# Crystals of two elements, calculated density, product of resistivity and mean free path, mean nearest-neighbour distance and density of states near the Fermi level

The table below gives the density, product of resistivity and mean free path, mean nearest-neighbour distance and density of states near the Fermi level of 7 crystals of two elements, which I calculated with SOGGA in VASP 6.6.1.

| crystal | structure | density (g/cm³) | resistivity × mean free path (×10⁻¹⁶ Ω m²) | mean nearest-neighbour distance (Å) | DOS within 0.2 eV of the Fermi level (states/eV per atom) |
|---|---|---|---|---|---|
| PtRu | P4/nmm | 17.558 | 5.39 | 2.637 | 0.8 |
| PtRh | P4/nmm | 17.547 | 4.26 | 2.664 | 1.6 |
| AgPt | P4/nmm | 16.249 | 8.04 | 2.759 | 0.9 |
| Nb3W | Fm-3m | 11.431 | 4.81 | 2.794 | 1.0 |
| TaNb3 | Fm-3m | 10.954 | 3.98 | 2.828 | 1.4 |
| Nb3Ru | Fm-3m | 9.792 | 9.68 | 2.755 | 0.6 |
| Nb3Mo | Fm-3m | 9.321 | 4.82 | 2.788 | 1.0 |

At the top end of product of resistivity and mean free path is Nb3Ru with 9.68 ×10⁻¹⁶ Ω m². At the bottom end is TaNb3 with 3.98 ×10⁻¹⁶ Ω m². On the whole, the product of resistivity and mean free path falls as the density of states near the Fermi level rises, though not for every pair. The tendency does not hold for PtRh and TaNb3. Although PtRh has the higher density of states near the Fermi level, 1.6 states/eV per atom compared with 1.4 states/eV per atom, its product of resistivity and mean free path of 4.26 ×10⁻¹⁶ Ω m² is larger than the 3.98 ×10⁻¹⁶ Ω m² of TaNb3.